## Films that contain oxygen: mean nearest-neighbour distance, minimum direct gap and ionisation energy

The following table gathers 12 films that contain oxygen. For each of them, the mean nearest-neighbour distance, minimum direct gap and ionisation energy were obtained by calculation with r2SCAN+D4 in the unnamed plane-wave code.

\begin{tabular}{lrrrrr}
\hline
crystal & crystal structure & film & mean nearest-neighbour distance (Å) & minimum direct gap (eV) & ionisation energy (eV) \\
\hline
Al2Ga2SiO8(001) & C2/m & 14.9 Å & 1.773 & 2.4 & 6.8 \\
In2O3(0001) & R-3c & 7.3 Å & 2.060 & 2.1 & 6.7 \\
Zn2GaNO2(100) & Cmc2\_1 & 9.6 Å & 1.905 & 1.9 & 5.7 \\
MgO(11-20) & wurtzite & 5.0 Å & 1.917 & 3.4 & 5.6 \\
KAg2AsO4(100) & I-42m & 11.8 Å & 1.964 & 1.0 & 5.5 \\
SrZnO2(010) & Pnma & 6.6 Å & 2.043 & 2.1 & 5.0 \\
Mg3ZnO4(110) & P4/mmm & 6.3 Å & 2.091 & 3.6 & 4.9 \\
Th2CeO6(001) & Immm & 17.5 Å & 2.336 & 2.0 & 4.6 \\
Sr3Al2O6(101) & I4/mmm & 11.0 Å & 2.018 & 3.5 & 4.6 \\
MgZnO2(110) & P4/mmm & 12.7 Å & 2.107 & 3.5 & 4.6 \\
Ba2Cu2O3(100) & C2/m & 6.5 Å & 1.970 & 2.0 & 3.4 \\
Ba2Sr2P2O(100) & I4/mmm & 4.8 Å & 2.776 & 1.0 & 2.3 \\
\hline
\end{tabular}

The mean nearest-neighbour distance tends to run against the ionisation energy. Crystals whose ionisation energy is higher mostly show a smaller mean nearest-neighbour distance, though not in every case. One departure from the rule is found in Mg3ZnO4(110), whose ionisation energy of 4.9 eV is higher than the 3.4 eV of Ba2Cu2O3(100), while its mean nearest-neighbour distance of 2.091 Å is larger than the 1.970 Å of Ba2Cu2O3(100). Another departure concerns In2O3(0001) and KAg2AsO4(100). Although In2O3(0001) has the higher ionisation energy of the two, 6.7 eV as opposed to 5.5 eV, it shows the larger mean nearest-neighbour distance: 2.060 Å against 1.964 Å for KAg2AsO4(100).